### Point defects in crystals that contain scandium: defect formation energy, density of states near the Fermi level and outward shift of the neighbours

For 12 point defects in crystals that contain scandium, the table reports the defect formation energy, density of states near the Fermi level and outward shift of the neighbours. These are calculated values: the unnamed code was used with PBEsol throughout.

| crystal | crystal structure | defect | defect formation energy (eV) | DOS within 0.4 eV of the Fermi level (states/eV per atom) | mean outward shift of neighbours (Å) |
|---|---|---|---|---|---|
| Sc3GeN2 | P6_3/mmc | Sc vacancy (3-fold site), cell of 35 atoms | 4.4 | 0.221 | 0.20 |
| ScCu2N2Cl | P-6m2 | Cl vacancy, cell of 23 atoms | 1.2 | 0.763 | 0.19 |
| Sc5N4 | R-3m | Sc vacancy (site 3 of 3), cell of 35 atoms | 2.4 | 0.241 | 0.13 |
| ScN | rock salt | Sc vacancy, cell of 31 atoms | 5.5 | 0.255 | 0.13 |
| Sc3AuRu2 | P4/mmm | Au-on-Ru antisite, cell of 24 atoms | -0.4 | 0.457 | 0.06 |
| MgSc | CsCl type | Sc-on-Mg antisite, cell of 32 atoms | 0.6 | 1.235 | 0.02 |
| ScHf6N8 | Fm-3m | Sc-on-Hf antisite, cell of 30 atoms | -0.1 | 0.145 | 0.02 |
| Sc7P3 | P6_3mc | Sc vacancy (site 1 of 3), cell of 39 atoms | 2.6 | 1.025 | 0.00 |
| ScAgSn | P-62m | Sc-on-Sn antisite (next to 6 Ag and 3 Sc), cell of 27 atoms | 2.1 | 0.559 | -0.01 |
| ScPd7As2 | I4/mmm | Pd vacancy (10-fold site), cell of 29 atoms | 0.8 | 0.380 | -0.03 |
| ScInCu | P6_3/mmc | Cu vacancy, cell of 35 atoms | 1.1 | 0.710 | -0.13 |
| Y3Sc2InP6 | P3m1 | P-on-Y antisite (site 3 of 3), cell of 48 atoms | 4.5 | 0.213 | -0.18 |

There is no clear connection between the defect formation energy and the density of states near the Fermi level among these crystals. Of all crystals in the table, the Sc-on-Mg antisite in MgSc has the highest density of states near the Fermi level (1.235 states/eV per atom) and the Sc-on-Hf antisite in ScHf6N8 the lowest (0.145 states/eV per atom). The defects are neutral, and their energies are for atoms exchanged with the pure elements.